# Table of volumes per atom for crystals that contain phosphorus

We look at 9 crystals that contain phosphorus in this table. The volumes per atom were calculated with PBEsol, using VASP 6.6.1. Unlike the other columns, the mean atomic mass depends only on the formula.

```
crystal      structure  mean atomic mass (u)  volume per atom (Å³)
V4AsPC2          P-3m1                    42                11.170
GaBPN           Pmc2_1                    31                11.704
Na6AsPO8           P23                    23                13.478
HfNbPC          P4/mmm                    79                14.149
TaNb3P4             Cm                    73                15.521
AlIn2P2N          P3m1                    55                20.260
SrLiAl2InP4      P-42m                    43                23.252
GaIn3AsP3          R3m                    73                24.730
Sr2AuP            Cmcm                   101                30.053
```

In most cases a higher mean atomic mass goes with a larger volume per atom. Take HfNbPC and SrLiAl2InP4. The mean atomic mass of HfNbPC is higher, 79 u against 43 u. But its volume per atom is smaller, 14.149 Å³ against 23.252 Å³. The volume per atom spans a range from 11.170 Å³ for V4AsPC2 to 30.053 Å³ for Sr2AuP. The 3 crystals that contain indium have a mean volume per atom of 22.747 Å³. For the others the mean is 16.012 Å³.

Some of these crystals exist only on paper. Calculations of this kind cannot show which of them can be made.